### Computed values of electron affinity, mean nearest-neighbour distance, minimum direct gap and ionisation energy for films that contain copper

The table below lists the electron affinity, mean nearest-neighbour distance, minimum direct gap and ionisation energy of 8 films that contain copper, as calculated with PBE in CP2K.

| crystal | crystal structure | film | electron affinity (eV) | mean nearest-neighbour distance (Å) | minimum direct gap (eV) | ionisation energy (eV) |
|---|---|---|---|---|---|---|
| InCuSe2(110) | I-42d | 4.2 Å | 4.07 | 2.48 | 1.2 | 5.30 |
| GaCuSe2(110) | I-42d | 5.9 Å | 4.64 | 2.40 | 1.0 | 5.37 |
| ScCuS2(11-20) | P3m1 | 9.3 Å | 3.81 | 2.33 | 1.2 | 4.90 |
| LiCuCl2(110) | – | 7 Å, Cu at the surface | 4.10 | 2.33 | 1.2 | 5.32 |
| CuCl(10-10) | wurtzite | 9.9 Å | 4.23 | 2.29 | 1.2 | 5.46 |
| AlCuS2(110) | I-42d | 9.4 Å | 3.93 | 2.25 | 1.8 | 5.47 |
| LaCuO2(11-20) | R-3m | 3.9 Å | 1.89 | 1.92 | 2.6 | 4.40 |
| YCuO2(11-20) | R-3m | 3.5 Å | 2.43 | 1.90 | 2.5 | 4.90 |

Crystals with a larger minimum direct gap are generally found to have a smaller mean nearest-neighbour distance, although the trend is not followed in every case. The trend does not hold for InCuSe2(110) and GaCuSe2(110): although InCuSe2(110) has the larger minimum direct gap of the two (1.2 eV against 1.0 eV), its mean nearest-neighbour distance of 2.48 Å is larger than the 2.40 Å of GaCuSe2(110). The mean nearest-neighbour distance ranges from 1.90 Å for YCuO2(11-20) to 2.48 Å for InCuSe2(110).